## Table of maximum gap near the Fermi level and substitution energy for point defects in crystals that contain zinc

Here are 9 point defects in crystals that contain zinc with their maximum gap near the Fermi level and substitution energy. Every value comes from an r2SCAN calculation run in GPAW.

```
crystal     crystal structure                      defect  max. gap near the Fermi level (eV)  substitution energy (eV)
ZnTe              zinc blende  Se-doped, cell of 32 atoms                                1.75                    -0.427
ZnHgSeS                  Pmm2  In-doped, cell of 32 atoms                                0.53                    -0.200
MgZn2CdO4                Amm2  Sn-doped, cell of 32 atoms                                1.47                    -0.019
ZnCdSeS                  P3m1  Cl-doped, cell of 36 atoms                                1.16                     0.551
ZnCd5Se3S3               P3m1  Cl-doped, cell of 36 atoms                                0.95                     0.733
Zn5CdS6                  P3m1  As-doped, cell of 36 atoms                                2.02                     2.582
MgZnSe2                  P3m1  Sb-doped, cell of 36 atoms                                1.59                     2.878
Zn2CdS3                  P3m1  Sb-doped, cell of 24 atoms                                1.32                     3.194
ZnS               zinc blende  Te-doped, cell of 32 atoms                                1.57                     4.246
```

Whatever the substitution energy, the maximum gap near the Fermi level seems to go its own way in this table. Split the table in two. The 4 crystals that contain selenium average 1.06 eV in maximum gap near the Fermi level, the others 1.63 eV. As-doped Zn5CdS6 has the largest maximum gap near the Fermi level in the table, at 2.02 eV, and In-doped ZnHgSeS the smallest, at 0.53 eV. The defect energies are for neutral defects, with atoms exchanged with the pure elements.